For 7 crystals that contain molybdenum, minimum optical phonon frequency and mean nearest-neighbour distance were computed with PBE, using VASP, and are collected below. Mean atomic mass comes from the chemical formula, not from the calculations.

```
crystal              min. optical phonon at Γ (cm⁻¹)  mean atomic mass (u)  mean nearest-neighbour distance (Å)
TiTaAlMo (F-43m)                              156.77                  87.9                                2.776
HfMo2Si2 (I4/mmm)                            -127.38                  85.3                                2.508
TaMoN2 (P-6m2)                                100.30                  76.2                                2.199
Mo4BP2C (P-3m1)                                99.83                  58.6                                2.265
La2MoO6 (R-3)                                  63.47                  52.2                                2.021
MoSO (half-Heusler)                           245.82                  48.0                                2.393
CaMoO4 (I4_1/a)                               110.66                  33.3                                1.903
```

- Sorting by mean nearest-neighbour distance roughly sorts by mean atomic mass as well, with a larger mean nearest-neighbour distance usually meaning a higher mean atomic mass.
- Compared with TaMoN2, MoSO has a larger mean nearest-neighbour distance, 2.393 Å against 2.199 Å, and nevertheless a lower mean atomic mass, 48.0 u against 76.2 u.
- Range of mean nearest-neighbour distance: from 1.903 Å for CaMoO4 up to 2.776 Å for TiTaAlMo.

In this table, a minus sign on a phonon frequency means that the frequency is imaginary, and with such a mode the structure cannot be stable in its present form.